### Formation energy, density and transverse speed of sound for crystals that contain molybdenum: calculated values

The table below gives the formation energy, density and transverse speed of sound of 9 crystals that contain molybdenum, as calculated with MACE-MPA-0 in MACE.

```
crystal     structure  formation energy (eV/atom)  density (g/cm³)  transverse speed of sound (km/s)
NiRuMo           C2/m                        0.04           10.498                              2.47
NbRuMo           P3m1                        0.01           10.039                              2.62
CoMo2            Fmmm                        0.08            9.969                              2.45
FeCo2Mo3B3       Amm2                       -0.38            8.959                              3.74
MoSiGe         P3_212                       -0.27            7.563                              4.07
ZrVMoN3          I4mm                       -0.99            7.199                              3.36
NbWMoSi6         Imm2                       -0.44            7.197                              4.75
VAlMoGe3           Cm                       -0.19            7.174                              3.76
CrMoP2          P-6m2                       -0.56            6.478                              4.37
```

Of all crystals listed, NbWMoSi6 has the highest transverse speed of sound, at 4.75 km/s, and CoMo2 the lowest, at 2.45 km/s. Where the transverse speed of sound is higher, the density is mostly lower. This does not hold for NiRuMo and CoMo2. The transverse speed of sound of NiRuMo is higher (2.47 km/s against 2.45 km/s), but its density is higher, at 10.498 g/cm³ against 9.969 g/cm³.